Here the calculated surface energy, mean nearest-neighbour distance and ionisation energy are shown for 17 films that contain oxygen. The values come from r2SCAN calculations carried out in VASP 6.6.1.

```
crystal        crystal structure    film  surface energy (J/m²)  mean nearest-neighbour distance (Å)  ionisation energy (eV)
ZnSiO3(11-20)                R3m  11.0 Å                   -0.1                                 1.75                     7.1
BaO2(001)                 I4/mmm  10.1 Å                    0.3                                 1.89                     4.7
KTlO(010)                   C2/m   5.4 Å                    0.4                                 2.34                     3.3
BaSrO2(11-20)              P-6m2   3.6 Å                    0.5                                 2.42                     2.0
CeO2(111)               fluorite   6.3 Å                    0.9                                 2.31                     6.5
La2SO2(11-20)              P-3m1   4.0 Å                    0.9                                 2.34                     4.8
TiO2(001)                 P2_1/c  10.0 Å                    1.0                                 1.84                     8.0
MgO(001)               rock salt   6.3 Å                    1.1                                 2.09                     5.4
SiGeO4(100)                 Cmmm   6.1 Å                    1.1                                 1.74                     8.6
ZnWO4(001)                  P2/c  12.3 Å                    1.2                                 1.86                     8.0
YScO3(010)                P2_1/m   7.5 Å                    1.3                                 2.07                     5.0
GeSnO4(010)                 Cmmm  13.3 Å                    1.3                                 1.93                     7.7
NbAlO4(010)             P2_12_12   9.9 Å                    1.3                                 1.86                     6.8
ScInO3(0001)                 R-3   4.8 Å                    1.4                                 2.01                     5.5
ZnO(110)               rock salt   9.1 Å                    1.7                                 2.05                     5.3
LaLuO3(001)               P2_1/m  13.3 Å                    1.8                                 2.23                     4.2
SiO2(001)                 rutile   4.0 Å                    3.3                                 1.65                     7.3
```

Across most of the table, the crystals with a higher ionisation energy are the ones with a smaller mean nearest-neighbour distance. BaO2(001) and CeO2(111) are one counterexample. The ionisation energy of CeO2(111) (6.5 eV) is higher than that of BaO2(001) (4.7 eV), but the mean nearest-neighbour distance of CeO2(111) (2.31 Å) is larger than that of BaO2(001) (1.89 Å). The largest mean nearest-neighbour distance in the table belongs to BaSrO2(11-20) (2.42 Å), and the smallest to SiO2(001) (1.65 Å).